### Calculated band gap, mean nearest-neighbour distance and ionisation energy of films that contain arsenic

This entry covers 15 films that contain arsenic. Their band gap, mean nearest-neighbour distance and ionisation energy were calculated with PBE, using the unnamed plane-wave code.

```
crystal              crystal structure                    film  band gap (eV)  mean nearest-neighbour distance (Å)  ionisation energy (eV)
Ga2In2SbAsN2(11-20)                  –  7 Å, Sb at the surface          0.199                                2.190                   4.448
CsVAs2Te7(100)                      C2                   5.3 Å          0.277                                2.732                   4.713
Ga3InSb2As2(11-20)                P3m1                   6.4 Å          0.478                                2.559                   4.938
In4As2PN(010)                       Cm                  10.3 Å          0.494                                2.385                   5.003
AlTlAsP(010)                        Pm                  18.7 Å          0.579                                2.467                   4.981
Al4Ga6Sb5As5(11-20)                  –  9 Å, As at the surface          0.727                                2.555                   4.830
AlInSbAs(11-20)                   P3m1                  10.8 Å          0.821                                2.568                   4.955
Ga3As2P(100)                     I-4m2                  10.0 Å          0.861                                2.421                   5.001
Ga2InAs3(100)                     Imm2                   8.2 Å          1.001                                2.504                   4.936
GaInAsP(010)                        Cm                  10.3 Å          1.069                                2.456                   5.102
Al2Ga2AsN3(010)                     Cm                   6.8 Å          1.332                                1.934                   5.154
AlGaInAs3(010)                    Imm2                   4.2 Å          1.347                                2.463                   5.209
GaInBAs3(11-20)                   P3m1                   3.9 Å          1.537                                2.252                   5.307
Ga4SbAsP2(11-20)                   R3m                   4.1 Å          1.574                                2.377                   5.290
Al3AsN2(100)                      Imm2                   6.6 Å          1.784                                1.947                   5.304
```

The band gap is largest for Al3AsN2(100), with 1.784 eV. It is smallest for Ga2In2SbAsN2(11-20), with 0.199 eV. Crystals with a larger band gap mostly have a higher ionisation energy as well. The tendency has exceptions. Compare Ga2InAs3(100) with In4As2PN(010). The band gap of Ga2InAs3(100) is larger, at 1.001 eV versus 0.494 eV. Its ionisation energy, at 4.936 eV versus 5.003 eV, is lower all the same.